## Calculated density of states near the Fermi level and substitution energy of point defects in crystals that contain antimony

Here we look at 10 point defects in crystals that contain antimony. For each of them the table gives the density of states near the Fermi level and substitution energy, calculated with PBEsol in VASP.

| crystal | crystal structure | defect | DOS within 0.4 eV of the Fermi level (states/eV per atom) | substitution energy (eV) |
|---|---|---|---|---|
| PtSb2 | Pa-3 | Co-doped, cell of 24 atoms | 0.286 | 1.100 |
| Hf2GaSb3 | P-4m2 | Zn-doped, cell of 24 atoms | 0.392 | 0.353 |
| GaIn2Sb3 | P3m1 | Hf-doped, cell of 24 atoms | 0.266 | 1.188 |
| Mg4AlSb | R-3m | Li-doped, cell of 24 atoms | 0.240 | -0.125 |
| In7Sb2As5 | C2/m | S-doped, cell of 28 atoms | 0.457 | -1.326 |
| Sb3Te2 | R-3m | I-doped, cell of 65 atoms | 0.483 | -0.544 |
| GeSb2Te4 | R-3m | Si-doped, cell of 28 atoms | 0.416 | 0.321 |
| Ti3Sb | Pm-3n | In-doped, cell of 32 atoms | 1.466 | 1.075 |
| Zr2CuSb3 | P-4m2 | As-doped, cell of 24 atoms | 0.566 | -0.166 |
| AlBSb2 | R3m | Zn-doped, cell of 28 atoms | 0.141 | -1.809 |

The density of states near the Fermi level and the substitution energy seem to vary independently of each other in this table. Of all the crystals listed, In-doped Ti3Sb has the highest density of states near the Fermi level, at 1.466 states/eV per atom. The lowest density of states near the Fermi level belongs to Zn-doped AlBSb2, at 0.141 states/eV per atom. Here we consider neutral defects only, and the energies assume that atoms are exchanged with the pure elements.